**Crystals that contain selenium: Debye temperature, mean nearest-neighbour distance and bulk modulus**

Here are 12 crystals that contain selenium with their Debye temperature, mean nearest-neighbour distance and bulk modulus. The values come from r2SCAN+D3(BJ)-ATM calculations run in the unnamed code.

```json
[
  {"crystal": "InSe", "structure": "rock salt", "elastic Debye temperature (K)": 178.1, "mean nearest-neighbour distance (Å)": 2.92, "bulk modulus (GPa)": 60},
  {"crystal": "BaAg2GeSe4", "structure": "I222", "elastic Debye temperature (K)": 185.9, "mean nearest-neighbour distance (Å)": 2.55, "bulk modulus (GPa)": 40},
  {"crystal": "BaLiAgGeSe4", "structure": "I-4", "elastic Debye temperature (K)": 210.2, "mean nearest-neighbour distance (Å)": 2.55, "bulk modulus (GPa)": 40},
  {"crystal": "In2SeS", "structure": "Pmn2_1", "elastic Debye temperature (K)": 211.7, "mean nearest-neighbour distance (Å)": 2.57, "bulk modulus (GPa)": 30},
  {"crystal": "MgCdSeS", "structure": "P3m1", "elastic Debye temperature (K)": 234.1, "mean nearest-neighbour distance (Å)": 2.52, "bulk modulus (GPa)": 56},
  {"crystal": "BaLi2GeSe4", "structure": "I-42m", "elastic Debye temperature (K)": 240.6, "mean nearest-neighbour distance (Å)": 2.54, "bulk modulus (GPa)": 38},
  {"crystal": "Mg3ZnCd2Se3S3", "structure": "P31m", "elastic Debye temperature (K)": 254.1, "mean nearest-neighbour distance (Å)": 2.45, "bulk modulus (GPa)": 59},
  {"crystal": "Mg3Zn2CdSe3S3", "structure": "P31m", "elastic Debye temperature (K)": 275.1, "mean nearest-neighbour distance (Å)": 2.41, "bulk modulus (GPa)": 61},
  {"crystal": "MgZnSeS", "structure": "P3m1", "elastic Debye temperature (K)": 296.4, "mean nearest-neighbour distance (Å)": 2.39, "bulk modulus (GPa)": 64},
  {"crystal": "Mg2SeS", "structure": "P-4m2", "elastic Debye temperature (K)": 305.2, "mean nearest-neighbour distance (Å)": 2.48, "bulk modulus (GPa)": 56},
  {"crystal": "Zn2SeS", "structure": "P-4m2", "elastic Debye temperature (K)": 315.5, "mean nearest-neighbour distance (Å)": 2.36, "bulk modulus (GPa)": 74},
  {"crystal": "RuSe2", "structure": "Pa-3", "elastic Debye temperature (K)": 456.0, "mean nearest-neighbour distance (Å)": 2.47, "bulk modulus (GPa)": 154}
]
```

RuSe2 has the highest Debye temperature in the table at 456.0 K, and InSe the lowest at 178.1 K. There is a rough inverse trend. A higher Debye temperature usually comes with a smaller mean nearest-neighbour distance. RuSe2 and MgZnSeS go against this. RuSe2 has the higher Debye temperature of the two (456.0 K against 296.4 K), yet its mean nearest-neighbour distance is larger: 2.47 Å against 2.39 Å.